Crystals that contain oxygen: minimum direct gaps

For 8 crystals that contain oxygen, the table gives the minimum direct gaps as calculated with RPBE in SIESTA. We relax the crystal structures with PBE before these calculations. The formula gives the mean atomic mass, so no calculation enters it.

| crystal | structure | minimum direct gap (eV) | mean atomic mass (u) |
|---|---|---|---|
| HfSiO4 | I4_1/a | 5.0 | 45 |
| SnSiO4 | P-42_1m | 1.6 | 35 |
| HfWO5 | Pmn2_1 | 0.9 | 63 |
| NbAsO5 | P4/nmm | 3.0 | 35 |
| MoPbO4 | I4_1/a | 2.9 | 61 |
| Ca4ZnO5 | I4/m | 3.3 | 31 |
| LiCuO | I4/mmm | 1.8 | 29 |
| LuTaSi2O8 | I-4 | 3.4 | 45 |

At the top of the range for minimum direct gap stands HfSiO4 with 5.0 eV. At the bottom stands HfWO5 with 0.9 eV. In this table, mean atomic mass and minimum direct gap show no clear relation.